We calculate the maximum zone-centre phonon frequency without LO shift and shear modulus of 11 crystals of four elements with PET-OMAD-S, running UPET, and collect the results in this table.

| crystal | max. phonon at Γ, no LO shift (cm⁻¹) | shear modulus (GPa) |
|---|---|---|
| Y4InPd4Bi (P4/m) | 177 | 33 |
| HfPdWSi (Pmmm) | 299 | 81 |
| CdHgTeSe (R3m) | 155 | 12 |
| AlGa2InP4 (I-42m) | 435 | 38 |
| Al3Ga3WO12 (R3) | 860 | 98 |
| Ba2NbInO6 (P4/mmm) | 717 | 80 |
| Ti2TaNbSi4 (Pmmm) | 395 | 59 |
| NbMo2CN2 (P-6m2) | 662 | 192 |
| Zn4TeSe2S (I-4) | 284 | 28 |
| YAlInN3 (C2/m) | 710 | 102 |
| ZrZnAgC2 (I-4m2) | 647 | 16 |

NbMo2CN2 has the highest shear modulus in the table, at 192 GPa, and CdHgTeSe has the lowest, at 12 GPa. The shear modulus and the maximum zone-centre phonon frequency without LO shift tend to rise together: a higher shear modulus usually comes with a higher maximum zone-centre phonon frequency without LO shift. The tendency does not hold for HfPdWSi and ZrZnAgC2. Although HfPdWSi has a higher shear modulus (81 GPa, against 16 GPa for ZrZnAgC2), its maximum zone-centre phonon frequency without LO shift of 299 cm⁻¹ is lower than the 647 cm⁻¹ of ZrZnAgC2. The mean shear modulus is 110 GPa among the 3 crystals that contain niobium and 51 GPa among the others.